## Mean nearest-neighbour distance and surface energy across a set of films with (110) faces

We calculated the mean nearest-neighbour distance and surface energy of 8 films with (110) faces with PET-MAD-S 1.6, running the calculations in UPET 0.3.1. The table gathers the results.

```
crystal	crystal structure	film	mean nearest-neighbour distance (Å)	surface energy (J/m²)
InBi(110)	zinc blende	9.7 Å	2.917	0.36
LiBi(110)	P4/mmm	11.8 Å	3.124	0.36
InSb(110)	zinc blende	13.9 Å	2.816	0.47
GaAs(110)	zinc blende	18.4 Å	2.445	0.66
ZnBeO2(110)	I-42d	6.0 Å	1.658	1.28
InAlN2(110)	I-42d	5.0 Å	1.882	1.98
BP(110)	zinc blende	8.0 Å	1.923	2.14
BN(110)	zinc blende	11.5 Å	1.526	2.89
```

Of all the crystals listed, LiBi(110) has the largest mean nearest-neighbour distance and BN(110) the smallest mean nearest-neighbour distance, with 3.124 Å and 1.526 Å. As a rough rule, crystals with a larger mean nearest-neighbour distance tend to have a lower surface energy. BP(110) and ZnBeO2(110) run against this tendency. BP(110) has the larger mean nearest-neighbour distance of the two (1.923 Å and 1.658 Å), while its surface energy is higher (2.14 J/m² and 1.28 J/m²).